Computed formation energy and mean nearest-neighbour distance in crystals of space group Cmmm

Here we consider 9 crystals of space group Cmmm and report their formation energy and mean nearest-neighbour distance, which were calculated at the PBEsol level with the unnamed code.

\begin{tabular}{lrr}
\hline
crystal & formation energy (eV/atom) & mean nearest-neighbour distance (Å) \\
\hline
SrLa & 0.19 & 3.716 \\
SrZn4Cu & -0.19 & 2.650 \\
Li2MnCl4 & -1.53 & 2.511 \\
Mn7Co & 0.10 & 2.405 \\
FeNi3Si8 & -0.50 & 2.292 \\
AlMo2B2 & -0.50 & 2.123 \\
TaBiO4 & -2.12 & 2.037 \\
ZnCu3O4 & -0.65 & 2.037 \\
Nb3WO8 & -2.43 & 1.995 \\
\hline
\end{tabular}

The largest mean nearest-neighbour distance in the table belongs to SrLa (3.716 Å), and the smallest to Nb3WO8 (1.995 Å). In most cases, a crystal with a larger mean nearest-neighbour distance than another also has a higher formation energy. An example of an exception is provided by Li2MnCl4 and AlMo2B2. The mean nearest-neighbour distance is larger for Li2MnCl4 (2.511 Å) than for AlMo2B2 (2.123 Å), but the formation energy is lower for Li2MnCl4, at -1.53 eV/atom against -0.50 eV/atom.